Crystals that contain silicon: density of states near the Fermi level and formation energy

CP2K calculations at the PBE level gave the density of states near the Fermi level and formation energy of the 11 crystals that contain silicon listed here. Unlike the other columns, the mean atomic mass follows directly from the formula.

```
crystal             DOS within 0.2 eV of the Fermi level (states/eV per atom)  formation energy (eV/atom)  mean atomic mass (u)
CoSi2 (CdI2 type)                                                        0.58                       -0.10                  38.4
Co3W3Si2Ge (P-62m)                                                       0.97                       -0.14                  95.2
PdRuSi4 (R-3m)                                                           0.36                       -0.22                  53.3
Ta3Si4Ge2 (C2)                                                           0.38                       -0.34                  88.9
CoMoSi (P-62m)                                                           1.10                       -0.35                  61.0
NbWSi (P-62m)                                                            0.39                       -0.43                 101.6
Ni3Pd2PtSi2 (Pm)                                                         0.51                       -0.45                  80.0
NbReSi (P-62m)                                                           0.69                       -0.49                 102.4
LaCo2SiGe (I4mm)                                                         0.79                       -0.58                  71.5
Zr2VCo3Si3 (Amm2)                                                        0.79                       -0.68                  54.9
Hf2Ti2Si3Ge (Pm)                                                         0.28                       -0.76                  76.2
```

The density of states near the Fermi level is highest for CoMoSi (1.10 states/eV per atom) and lowest for Hf2Ti2Si3Ge (0.28 states/eV per atom). Knowing the formation energy of a crystal in this table says little about its density of states near the Fermi level. The density of states near the Fermi level averages 0.85 states/eV per atom over the 5 crystals that contain cobalt and 0.43 states/eV per atom over all others.